## Films with (110) faces: minimum direct gap, ionisation energy and electron affinity

For 11 films with (110) faces we have calculated the minimum direct gap, ionisation energy and electron affinity with r2SCAN, and the runs were done in VASP. The results are tabulated below. These runs used structures relaxed previously with LDA.

| crystal | crystal structure | film | minimum direct gap (eV) | ionisation energy (eV) | electron affinity (eV) |
|---|---|---|---|---|---|
| CdTe(110) | zinc blende | 11.4 Å | 1.85 | 5.44 | 3.59 |
| SnPb2TeSe2(110) | I4/mmm | 9.2 Å | 0.39 | 3.99 | 3.60 |
| In5Sb3As2(110) | – | 11 Å, As at the surface | 0.77 | 4.83 | 4.06 |
| Pb5SeS4(110) | I4/mmm | 11.8 Å | 1.28 | 4.39 | 3.11 |
| Ga2S3(110) | Imm2 | 13.7 Å | 2.86 | 6.71 | 3.90 |
| CsCl(110) | CsCl type | 8.4 Å | 5.24 | 5.69 | 0.45 |
| B5As2P3(110) | – | 8 Å, As at the surface | 1.67 | 5.41 | 4.75 |
| InAlN2(110) | I-42d | 9.9 Å | 1.68 | 5.45 | 3.98 |
| SiC(110) | zinc blende | 9.2 Å, H-capped | 2.40 | 5.31 | 2.91 |
| HfO2(110) | rutile | 10.1 Å | 3.53 | 7.26 | 3.92 |
| InSb(110) | zinc blende | 11.4 Å | 1.03 | 4.72 | 3.92 |

On the whole, crystals with a higher ionisation energy also have a larger minimum direct gap. The tendency is not without exceptions. Compare In5Sb3As2(110) and Pb5SeS4(110). Although In5Sb3As2(110) has the higher ionisation energy (4.83 eV, with 4.39 eV for Pb5SeS4(110)), its minimum direct gap is smaller, at 0.77 eV against 1.28 eV. Of the crystals listed, CsCl(110) has the largest minimum direct gap, at 5.24 eV, whilst SnPb2TeSe2(110) has the smallest, at 0.39 eV. Splitting the table, the 3 crystals that contain indium average 1.16 eV in minimum direct gap, and the rest average 2.40 eV.